# Crystals of space group P4/mmm: density of states near the Fermi level, volume per atom and Fermi velocity

Calculations with r2SCAN in the unnamed plane-wave code gave the density of states near the Fermi level, volume per atom and Fermi velocity listed here. The table holds 12 crystals of space group P4/mmm.

```
crystal  DOS within 0.2 eV of the Fermi level (states/eV per atom)  volume per atom (Å³)  mean Fermi velocity (×10⁵ m/s)
ZnAg                                                          0.23                  15.5                           15.14
ZnPt                                                          0.21                  14.2                           11.95
GaAlSb2                                                       0.52                  23.6                            8.54
Rh2WMo                                                        0.46                  14.6                            7.39
CdSnS2                                                        0.16                  22.2                            6.88
TaAl2Cu                                                       0.24                  14.7                            6.85
Ti2CN                                                         0.30                   9.8                            6.28
TaCuIr2                                                       0.17                  14.3                            6.01
La2GaIn                                                       0.51                  28.9                            3.98
V3Mo                                                          1.42                  13.8                            3.81
Al2PtMo                                                       0.70                  14.6                            3.07
ScHfCu2                                                       0.95                  16.9                            3.02
```

Is volume per atom related to Fermi velocity in this table? Not in any clear way.